The effective electron mass, effective hole mass and band gap given here for 9 crystals of four elements were obtained by calculation, using SCAN as implemented in VASP 6.6.1. The calculations use structures that had first been relaxed with rev-vdW-DF2.

| crystal | structure | electron mass (mₑ) | hole mass (mₑ) | band gap (eV) |
|---|---|---|---|---|
| Ge2BiSbTe5 | P3m1 | 0.102 | 0.04 | 0.3 |
| ScGe2SbTe5 | P3m1 | 0.289 | 0.10 | 0.4 |
| SnPbTeS | Pmn2_1 | 0.221 | 0.11 | 0.3 |
| BiSbTe2S | Cm | 0.199 | 0.24 | 0.6 |
| BiSbSe2S | Cm | 0.202 | 0.34 | 0.5 |
| WMoTe3S | Imm2 | 0.608 | 0.60 | 0.4 |
| WMo3Se4S4 | Pm | 0.678 | 0.90 | 0.9 |
| WMo2Se2S4 | P3m1 | 0.622 | 0.93 | 0.6 |
| ZnGeSn2O4 | Cm | 1.472 | 2.45 | 1.3 |

ZnGeSn2O4 has the largest effective electron mass in this set, 1.472 mₑ, while Ge2BiSbTe5 has the smallest, 0.102 mₑ. Looking at the effective hole mass and the effective electron mass side by side, the two tend to rise together. Compare BiSbTe2S with ScGe2SbTe5. Although BiSbTe2S has the larger effective hole mass (0.24 mₑ, against 0.10 mₑ for ScGe2SbTe5), its effective electron mass of 0.199 mₑ is smaller than the 0.289 mₑ of ScGe2SbTe5. For the 4 crystals in the table that contain antimony, the effective electron mass averages 0.198 mₑ, while the remaining crystals average 0.720 mₑ.